# A computational survey of volume per atom, elastic constant C33, elastic constant C44 and lattice parameter c in crystals of the CdI2 type

Using SevenNet at the SevenNet-0 level, I obtained the volume per atom, elastic constant C33, elastic constant C44 and lattice parameter c for 8 crystals of the CdI2 type, as tabulated below.

| crystal | volume per atom (Å³) | C33 (GPa) | C44 (GPa) | c (Å) |
|---|---|---|---|---|
| Li2F | 12.917 | 98.39 | 4.8 | 5.23 |
| CoAg2 | 15.523 | 120.34 | 17.4 | 6.98 |
| Ag2F | 15.596 | 168.94 | 22.1 | 5.80 |
| Al2Co | 13.672 | 262.76 | 30.5 | 5.90 |
| Co2Ni | 10.879 | 297.54 | 58.8 | 6.10 |
| NbMo2 | 16.660 | 314.93 | 38.7 | 2.84 |
| Nb2C | 14.325 | 323.46 | 39.3 | 4.97 |
| Co2Rh | 11.975 | 335.91 | 52.9 | 6.12 |

- I observe a tendency for the elastic constant C33 to increase along with the elastic constant C44, with some exceptions.
- Compare Co2Ni and Nb2C. The elastic constant C44 of Co2Ni is higher (58.8 GPa against 39.3 GPa), but its elastic constant C33 is lower (297.54 GPa against 323.46 GPa), contrary to the tendency.
- Of all entries, Co2Rh has the highest elastic constant C33 (335.91 GPa) and Li2F the lowest (98.39 GPa).